Crystals with the spinel structure: shear modulus, elastic constant C44 and lattice parameter a

This table holds calculated shear modulus, elastic constant C44 and lattice parameter a for 8 crystals with the spinel structure. The method was PBE, and the program was VASP.

```
crystal,shear modulus (GPa),C44 (GPa),a (Å)
In2CdSe4,16.32,27,11.58
HgAl2Se4,24.57,41,11.00
ZnAl2Se4,34.35,51,10.69
ZnIn2O4,58.13,69,9.05
CaRh2O4,32.13,59,8.94
Mg2ZrO4,62.28,85,8.70
CdAl2O4,68.22,100,8.48
Al2CuO4,42.18,69,8.17
```

The lattice parameter a is largest for In2CdSe4 and smallest for Al2CuO4. Elastic constant C44 and lattice parameter a tend to move in opposite directions in this table.

An exception is Mg2ZrO4. Its elastic constant C44, 85 GPa, is higher than that of Al2CuO4, 69 GPa, but its lattice parameter a, 8.70 Å, is larger than the 8.17 Å of Al2CuO4. Mean lattice parameter a: 11.09 Å for the 3 crystals that contain selenium, 8.67 Å for the others.